The following 10 crystals of space group P4/mmm that contain tellurium are shown with density of states near the Fermi level, lattice parameter a and formation energy. The calculations used PBE and were run in CP2K. The mean atomic mass needs no calculation. The formula alone fixes it.

```
crystal     DOS within 0.2 eV of the Fermi level (states/eV per atom)   a (Å)  mean atomic mass (u)  formation energy (eV/atom)
AgInTe2                                                         0.480  4.3083                   119                     -0.1515
Hg2TeS                                                          0.501  4.1905                   140                      0.0488
Mn2TeSe                                                         0.357  3.9981                    79                     -0.2777
CaOsTeO2                                                        0.466  3.9816                    78                     -0.7990
WTeO2                                                           0.148  3.7779                    86                     -1.3920
Cd2TeS                                                          0.249  4.1578                    96                     -0.3182
MgHgTeSe                                                        0.285  4.1482                   108                     -0.4764
CdHg3Te2S2                                                      0.508  4.1845                   129                     -0.0376
MgCdTeSe                                                        0.165  4.1443                    86                     -0.6446
Zn3CdTe2S2                                                      0.339  4.0308                    78                     -0.2268
```

AgInTe2 has the largest lattice parameter a in the table, 4.3083 Å. WTeO2 has the smallest lattice parameter a, 3.7779 Å. Crystals with a higher mean atomic mass mostly have a larger lattice parameter a too. This does not hold for WTeO2 and Zn3CdTe2S2. WTeO2 has the higher mean atomic mass of the two, 86 u against 78 u. Its lattice parameter a of 3.7779 Å is smaller than the 4.0308 Å of Zn3CdTe2S2.